Using MACE at the MACE-MPA-0+D3(BJ) level, we computed the Poisson's ratio, longitudinal speed of sound and estimated Vickers hardness of 9 crystals of four elements. The table collects these results.

| crystal | structure | Poisson's ratio | longitudinal speed of sound (km/s) | estimated Vickers hardness (GPa) |
|---|---|---|---|---|
| GaIn4SbAs4 | Imm2 | 0.3293 | 3.905 | 3.23 |
| AlGaIn8As10 | Cm | 0.3351 | 4.109 | 3.37 |
| AlGaIn8Sb10 | Cm | 0.3250 | 3.592 | 2.80 |
| Al4Ga2As3P3 | Pm | 0.3112 | 6.230 | 5.86 |
| Al2Ga2InSb5 | R3m | 0.3113 | 4.065 | 3.48 |
| Al2Ga2SbAs3 | Cmm2 | 0.3096 | 4.910 | 4.66 |
| Si3Ge2SnN8 | Pm | 0.2950 | 7.534 | 11.42 |
| Al4SbAsP2 | P-42m | 0.3129 | 6.387 | 5.65 |
| GaIn3Sb2As2 | P-4m2 | 0.3278 | 3.788 | 3.08 |

The estimated Vickers hardness is highest for Si3Ge2SnN8, at 11.42 GPa, and lowest for AlGaIn8Sb10, at 2.80 GPa. In most cases, the crystal with the higher longitudinal speed of sound also has the higher estimated Vickers hardness. A counterexample is found in AlGaIn8As10 and Al2Ga2InSb5: 4.109 km/s against 4.065 km/s in longitudinal speed of sound, so AlGaIn8As10 has the higher longitudinal speed of sound, but 3.37 GPa against 3.48 GPa in estimated Vickers hardness, so its estimated Vickers hardness is lower.